The table lists minimum optical phonon frequency and density for 19 crystals that contain boron, calculated with PBEsol in VASP.

| crystal | min. optical phonon at Γ (cm⁻¹) | density (g/cm³) |
|---|---|---|
| MoB4 (Immm) | 333.1 | 5.508 |
| B2CS (R3m) | 276.4 | 3.054 |
| ZrVB2 (P4/mmm) | 201.9 | 5.691 |
| LaB6 (Pm-3m) | 185.3 | 4.800 |
| AlMoB (Cmcm) | 177.8 | 6.447 |
| B6Sb (R-3m) | 157.6 | 4.324 |
| B3AsO6 (C2) | 126.3 | 3.088 |
| TaGe2B (P3m1) | 115.0 | 8.396 |
| GaInB2N4 (Cm) | 111.4 | 5.858 |
| LaBO3 (Pnma) | 101.0 | 5.425 |
| Sc3TlB (Pm-3m) | 97.8 | 5.839 |
| B3BiAs2 (P3m1) | 76.8 | 6.884 |
| CuBSe2 (I-42d) | 73.0 | 5.807 |
| BSbP2 (P3m1) | 69.9 | 4.679 |
| Al2GaBAs4 (Pmm2) | 68.8 | 4.426 |
| AlB2Sb3 (Imm2) | 54.1 | 5.373 |
| PdB (Pnma) | −137.7 | 9.562 |
| ScBN2 (R-3m) | −508.3 | 4.221 |
| In3BN4 (R-3m) | −598.8 | 7.921 |

Sorting the entries by minimum optical phonon frequency does not produce any clear trend in density. PdB has the highest density, at 9.562 g/cm³. B2CS has the lowest, at 3.054 g/cm³.

Where the phonon table gives a negative frequency, the frequency is imaginary, and the structure in this form is not stable.